A comparison of density of states near the Fermi level, volume per atom and maximum zone-centre phonon frequency without LO shift among crystals of space group P-6m2

The table below lists the density of states near the Fermi level, volume per atom and maximum zone-centre phonon frequency without LO shift of 12 crystals of space group P-6m2, calculated with rVV10 in the unnamed plane-wave code. Whether all of these crystals can be made is not something calculations of this kind can answer. Some of them exist only on paper.

| crystal | DOS within 0.2 eV of the Fermi level (states/eV per atom) | volume per atom (Å³) | max. phonon at Γ, no LO shift (cm⁻¹) |
|---|---|---|---|
| NbFeS4 | 0.70 | 18.450 | 394.51 |
| NbRuS4 | 0.80 | 19.122 | 380.54 |
| TaWS4 | 0.41 | 19.309 | 397.63 |
| PtMoS4 | 0.51 | 19.339 | 416.07 |
| NbFeSe2S2 | 0.71 | 19.745 | 378.99 |
| VSbS4 | 0.49 | 20.875 | 346.18 |
| TaSnS4 | 0.57 | 21.573 | 369.34 |
| TiWTe2S2 | 0.69 | 22.473 | 385.75 |
| TaTeS | 1.16 | 23.526 | 363.87 |
| NbTeS | 1.22 | 23.573 | 351.08 |
| ZrNbTe2S2 | 1.05 | 24.308 | 350.03 |
| TaWTe4 | 0.54 | 27.439 | 220.51 |

NbFeS4 and TaWTe4 mark the lower and upper limits of the volume per atom, with 18.450 Å³ and 27.439 Å³ respectively. There is a general trend for the maximum zone-centre phonon frequency without LO shift to fall as the volume per atom rises, although it does not hold for every crystal. TaTeS goes against the trend when set beside VSbS4. Its volume per atom is larger, 23.526 Å³ against 20.875 Å³, while its maximum zone-centre phonon frequency without LO shift is higher, 363.87 cm⁻¹ against 346.18 cm⁻¹.